### Minimum direct gaps, computed for crystals that contain sodium

We calculated minimum direct gaps for 11 crystals that contain sodium with HSE06@PBE, using GPAW, and put the results in the table below. The structures themselves were relaxed beforehand with PBE. The mean atomic mass is fixed by the formula alone and isn't an output of the calculations.

| crystal | structure | minimum direct gap (eV) | mean atomic mass (u) |
|---|---|---|---|
| KNaGeF6 | F-43m | 8.034 | 28 |
| NaLiSO4 | P6_3 | 6.697 | 18 |
| NaAlO2 | R-3m | 6.460 | 20 |
| NaLiO | half-Heusler | 4.473 | 15 |
| NaSrLaWO6 | F-43m | 4.257 | 53 |
| KNaO | half-Heusler | 3.338 | 26 |
| NaNbBi2O6 | P4mm | 2.997 | 63 |
| Na2ZnSe2 | Ibam | 2.672 | 54 |
| NaBiS2 | Fdd2 | 1.746 | 74 |
| Na2Ca2SbAs | P4mm | 1.623 | 54 |
| Na3Li3As2 | P3m1 | 1.305 | 30 |

Minimum direct gap and mean atomic mass mostly pull in opposite directions in this table. One exception is NaNbBi2O6 against Na3Li3As2: NaNbBi2O6 has the larger minimum direct gap (2.997 eV versus 1.305 eV), but its mean atomic mass is higher, 63 u versus 30 u. The range of minimum direct gap runs from 1.305 eV for Na3Li3As2 up to 8.034 eV for KNaGeF6.